Computed distance to the site's neighbours, change in volume per atom and density of states near the Fermi level of point defects in crystals that contain yttrium

The distance to the site's neighbours, change in volume per atom and density of states near the Fermi level of 8 point defects in crystals that contain yttrium were calculated with PBE in GPAW and are gathered in the table that follows.

| crystal | crystal structure | defect | mean distance to neighbours (Å) | change in volume (%) | DOS within 0.4 eV of the Fermi level (states/eV per atom) |
|---|---|---|---|---|---|
| YB2 | P6/mmm | 6.25% C | 1.857 | -1.6 | 0.310 |
| YNi2B2C | I4/mmm | 25% Mn | 2.083 | 1.5 | 0.435 |
| YNi2Si2 | I4/mmm | 10% Cu | 2.364 | 0.5 | 0.567 |
| YGa2 | P6/mmm | 25% Sn | 2.668 | 7.6 | 0.355 |
| YAl2Ge2 | P-3m1 | Sb-doped, cell of 30 atoms | 2.744 | 2.0 | 0.321 |
| YAl2 | cubic Laves | Pb-doped, cell of 24 atoms | 2.935 | 2.2 | 0.463 |
| YGa5Co | P4/mmm | Zr-doped, cell of 28 atoms | 2.944 | -1.7 | 0.346 |
| Y2MgGe2 | P4/mbm | Lu-doped, cell of 30 atoms | 3.363 | -0.5 | 0.319 |

At 3.363 Å, the distance to the site's neighbours of Lu-doped Y2MgGe2 is the largest listed, whereas that of YB2 with 6.25% C, at 1.857 Å, is the smallest. No consistent pattern links the distance to the site's neighbours to the density of states near the Fermi level among these crystals. Although Sb-doped YAl2Ge2 and Lu-doped Y2MgGe2 are almost equal in density of states near the Fermi level (0.321 states/eV per atom and 0.319 states/eV per atom), they differ markedly in distance to the site's neighbours (2.744 Å and 3.363 Å).